The values below were calculated, not measured. They cover electron affinity and band gap for 13 films with (110) faces and were obtained with TPSS in VASP 6.6.1. The structures used here came from an earlier relaxation with r2SCAN.

```
crystal       crystal structure    film  electron affinity (eV)  band gap (eV)
Cd2TeSe(110)             Pmn2_1   8.0 Å                     4.3           1.17
H4BrN(110)                P-43m  14.0 Å                     1.5           4.06
ZnSe(110)           zinc blende   6.0 Å                     3.5           2.18
LiInO2(110)            I4_1/amd   6.1 Å                     3.6           1.84
Na2PtH6(110)              Fm-3m   5.1 Å                     1.8           4.53
SnO2(110)                rutile  13.5 Å                     6.5           1.07
ZnO(110)            zinc blende   9.7 Å                     4.6           1.22
InSb(110)           zinc blende  11.7 Å                     3.9           0.66
GaAgSe2(110)              I-42d   8.4 Å                     4.1           1.59
InN(110)            zinc blende  16.1 Å                     4.8           0.26
NaI(110)              rock salt  11.3 Å                     2.1           3.52
AlP(110)            zinc blende  17.4 Å                     4.5           1.27
ZnF2(110)                rutile   6.8 Å                     4.7           3.66
```

Of the crystals listed, Na2PtH6(110) had the largest band gap, 4.53 eV, and InN(110) the smallest band gap, 0.26 eV. On the whole, a larger band gap went with a smaller electron affinity in this table. Against this tendency, ZnF2(110) had a larger band gap than InSb(110) (3.66 eV and 0.66 eV) but a larger electron affinity (4.7 eV and 3.9 eV). Averaged over the 3 crystals that contain indium, the band gap was 0.92 eV. For the rest it was 2.43 eV.